Below are electron affinity and minimum direct gap of 9 films with (110) faces that contain carbon. All values were calculated with r2SCAN in VASP.

| crystal | crystal structure | film | electron affinity (eV) | minimum direct gap (eV) |
|---|---|---|---|---|
| Ge3C2(110) | Imm2 | 11.4 Å | 4.485 | 0.37 |
| Si2GeC(110) | I-42d | 3.5 Å | 4.254 | 1.27 |
| TaC(110) | zinc blende | 6.8 Å | 4.042 | 0.33 |
| Mg2C(110) | antifluorite | 7.7 Å | 3.473 | 0.54 |
| CaC2(110) | I4/mmm | 10.8 Å | 3.345 | 2.15 |
| SiC(110) | zinc blende | 15.4 Å, H-capped | 3.187 | 2.07 |
| SrC2(110) | I4/mmm | 14.6 Å | 2.829 | 2.29 |
| SnC(110) | zinc blende | 10.8 Å, H-capped | 2.740 | 1.87 |
| C(110) | diamond | 8.8 Å, H-capped | 0.606 | 2.52 |

C(110) has the largest minimum direct gap at 2.52 eV. TaC(110) has the smallest minimum direct gap at 0.33 eV. A larger minimum direct gap generally goes with a smaller electron affinity here, though not in every case. Compare CaC2(110) and SnC(110). CaC2(110) has a larger minimum direct gap (2.15 eV vs 1.87 eV), but its electron affinity is larger: 3.345 eV vs 2.740 eV.